### Effective electron mass and volume per atom for a set of crystals that contain strontium

The table lists 8 crystals that contain strontium together with their effective electron mass and volume per atom, calculated with r2SCAN in VASP 6.6.1.

| crystal | electron mass (mₑ) | volume per atom (Å³) |
|---|---|---|
| SrCaTi2O6 (Fm-3m) | 0.593 | 11.74 |
| Ba3SrSn2O8 (Amm2) | 0.389 | 16.10 |
| SrAs2S6 (P-31m) | 0.484 | 23.60 |
| SrCa2AsBr3 (P4/mmm) | 0.423 | 31.65 |
| BaSrZrSnO6 (I-4) | 0.508 | 14.09 |
| SrTiPb2O6 (P4mm) | 0.291 | 14.16 |
| Sr2H3NO6 (P-62m) | 2.531 | 11.17 |
| Sr2ZrHfO6 (Fm-3m) | 0.504 | 14.07 |

The volume per atom and the effective electron mass tend to move in opposite directions across the table. Of SrAs2S6 and SrTiPb2O6, it is SrAs2S6 that has the larger volume per atom (23.60 Å³, against 14.16 Å³ for SrTiPb2O6). Its effective electron mass, however, is larger: 0.484 mₑ against 0.291 mₑ. The largest effective electron mass in the table belongs to Sr2H3NO6, with 2.531 mₑ, and the smallest to SrTiPb2O6, with 0.291 mₑ.

Not all of these crystals are necessarily accessible in practice. Calculations of this kind do not settle the question, and some of the crystals exist only on paper.